Calculations with r2SCAN in VASP 6.6.1 supply the distance to the site's neighbours and change in volume per atom of the 10 point defects in crystals that contain selenium gathered in the following table.

| crystal | crystal structure | defect | mean distance to neighbours (Å) | change in volume (%) |
|---|---|---|---|---|
| InCuSe2 | I-42d | Ir-doped, cell of 32 atoms | 2.419 | -2.15 |
| Cd2TeSe | R3m | Au-doped, cell of 28 atoms | 2.677 | -1.08 |
| Zn4Se3S | Cm | 16.7% As | 2.412 | -0.31 |
| Cd3SeS2 | P3m1 | 25% As | 2.668 | -0.20 |
| Zn5Se2S3 | R3m | 11.1% P | 2.311 | 0.16 |
| ZnHgSe2 | P3m1 | Sb-doped, cell of 32 atoms | 2.666 | 0.64 |
| Cd8SeS7 | Cmmm | As-doped, cell of 32 atoms | 2.767 | 0.72 |
| Li2Se3C | P6_3/mcm | 25% B | 1.952 | 0.86 |
| Zn6Te3SeS2 | P3m1 | 16.7% Ga | 2.536 | 2.64 |
| MgZn7Se2S6 | P3m1 | 16.7% Sb | 2.626 | 4.25 |

At the top of the range in distance to the site's neighbours stands As-doped Cd8SeS7 with 2.767 Å, while Li2Se3C with 25% B, with 1.952 Å, sits at the bottom. No clear connection between the change in volume per atom and the distance to the site's neighbours appears in these data. The 3 crystals that contain cadmium have a mean distance to the site's neighbours of 2.704 Å, the others one of 2.417 Å.